# Computed product of resistivity and mean free path, Drude plasma energy and volume per atom of crystals that contain nickel

For 6 crystals that contain nickel we calculated the product of resistivity and mean free path, Drude plasma energy and volume per atom with PBEsol in VASP, and the table collects the results.

| crystal | structure | resistivity × mean free path (×10⁻¹⁶ Ω m²) | Drude plasma energy (eV) | volume per atom (Å³) |
|---|---|---|---|---|
| Hf2Ni | I4/mcm | 20.039 | 2.31 | 17.2 |
| NiPtSi2 | P4mm | 16.617 | 4.73 | 12.9 |
| Ni2Ru2SiGe | P4mm | 10.600 | 3.41 | 12.4 |
| InNiPd | P4/nmm | 9.804 | 5.40 | 15.6 |
| NiRu2 | P-62m | 6.927 | 4.75 | 12.4 |
| Ni2P | antifluorite | 5.745 | 6.76 | 11.6 |

The volume per atom is largest for Hf2Ni (17.2 Å³) and smallest for Ni2P (11.6 Å³). In general, a larger product of resistivity and mean free path comes with a larger volume per atom in this table, with some exceptions. One pair that breaks the pattern is NiPtSi2 and InNiPd. The product of resistivity and mean free path of NiPtSi2 is 16.617 ×10⁻¹⁶ Ω m² and that of InNiPd is 9.804 ×10⁻¹⁶ Ω m², yet the volume per atom of NiPtSi2, 12.9 Å³, is smaller than the 15.6 Å³ of InNiPd.